The table lists maximum atomic spin moment and distance to the site's neighbours for 8 point defects in crystals that contain barium. All values were calculated with r2SCAN in VASP.

| crystal | crystal structure | defect | max. spin moment of an atom (μB) | mean distance to neighbours (Å) |
|---|---|---|---|---|
| Ba3HfTi2O9 | Amm2 | 5.56% N | 0.55 | 2.036 |
| Ba2FeWO6 | Fm-3m | Ga-doped, cell of 40 atoms | 3.69 | 2.041 |
| Ba2HfO4 | I4/mmm | V-doped, cell of 35 atoms | 0.97 | 1.978 |
| BaSi6N8O | Imm2 | V-doped, cell of 32 atoms | 0.96 | 1.819 |
| Ba2SnO4 | Pbam | Ga-doped, cell of 28 atoms | 0.36 | 2.344 |
| Ba3MgNb2O9 | P-3m1 | 16.7% Ti | 0.09 | 2.009 |
| BaCl2 | fluorite | 25% K | 0.10 | 3.223 |
| Ba2ZnWO6 | Fm-3m | Ta-doped, cell of 40 atoms | 0.08 | 1.996 |

Maximum atomic spin moment does not follow distance to the site's neighbours in any clear way here.